**Table of sheets that contain bismuth: band gap and electron affinity**

Calculated band gap and electron affinity are given for 6 sheets that contain bismuth. The calculations were done with rSCAN in VASP. Before these calculations, the structures had been relaxed with PBE+D3(BJ).

| crystal | form | band gap (eV) | electron affinity (eV) |
|---|---|---|---|
| MnBi2Te4 | single layer | 1.028 | 3.97 |
| BiSbTe2Se | single layer | 0.999 | 4.32 |
| BiBr3 | 2 layers | 3.162 | 4.30 |
| Bi2Te3 | parallel, Te over Bi | 0.938 | 4.29 |
| Bi2Te2Se | parallel, Te over Bi | 0.845 | 4.49 |
| Bi4Te2Se3S | 2 layers | 0.616 | 4.86 |

On the whole, the electron affinity is smaller in crystals whose band gap is larger. The trend is not without exceptions. One exception is BiSbTe2Se compared with Bi2Te3: BiSbTe2Se has the larger band gap of the two (0.999 eV against 0.938 eV), yet its electron affinity is larger (4.32 eV against 4.29 eV). Of these crystals, 3 contain selenium. Their mean electron affinity is 4.56 eV. For the others, it is 4.19 eV.